For 11 crystals of space group Pmm2 that contain oxygen, the effective hole mass and effective electron mass were calculated with PBE. The calculations were performed with CP2K 2026.2, and the results are collected in the table.

```
crystal     hole mass (mₑ)  electron mass (mₑ)
Sr2HfPbO6            1.724               0.250
Zr2SnPbO6            0.578               0.349
BaSrZrSnO6           1.230               0.383
YTaPb2O6             0.699               0.395
LaNbPb2O6            0.968               0.401
WSnO5                1.904               0.490
Ta2O5                1.794               0.583
BaSrTi2O6            1.232               0.625
HfWO5                2.281               0.650
ZrWO5                2.380               0.655
TaNbO5               2.049               0.713
```

Of the crystals listed, ZrWO5 has the largest effective hole mass (2.380 mₑ) and Zr2SnPbO6 the smallest effective hole mass (0.578 mₑ). Where the effective hole mass is larger, the effective electron mass is mostly larger too. This trend is not followed by Sr2HfPbO6 and YTaPb2O6. For Sr2HfPbO6, the effective hole mass is 1.724 mₑ and the effective electron mass is 0.250 mₑ, while for YTaPb2O6 they are 0.699 mₑ and 0.395 mₑ. Thus the effective hole mass of Sr2HfPbO6 is larger, but its effective electron mass is smaller.

It should be kept in mind that these calculations give no indication of whether all of the crystals can be prepared. Some of them exist only on paper.